The table below gives calculated net spin moment per atom, volume per atom and band gap on the k-point mesh for 8 crystals of space group I4/m, obtained with PBE+U as implemented in VASP. Gaps under 0.1 eV are given as zero.

| crystal | net moment per atom (μB) | volume per atom (Å³) | gap on the k-point mesh (eV) |
|---|---|---|---|
| SrLiV2F11 | 0.000 | 11.3 | 2.3 |
| Ca2MnOsO6 | 0.300 | 12.2 | 0.0 |
| Sr2NiTeO6 | 0.000 | 12.8 | 2.0 |
| TlNi3O4 | 0.000 | 13.3 | 0.6 |
| EuCu8Si4 | 0.537 | 15.5 | 0.0 |
| CaEu4O5 | 2.800 | 16.6 | 0.4 |
| Ba4MnO5 | 0.000 | 19.5 | 2.0 |
| GdTl9S6 | 0.437 | 29.9 | 1.0 |

There is a broad tendency for a larger band gap on the k-point mesh to go with a smaller net spin moment per atom. The trend does not hold for CaEu4O5 and Ca2MnOsO6. Although CaEu4O5 has the larger band gap on the k-point mesh of the two (0.4 eV versus 0.0 eV), its net spin moment per atom of 2.800 μB is larger than that of Ca2MnOsO6 (0.300 μB).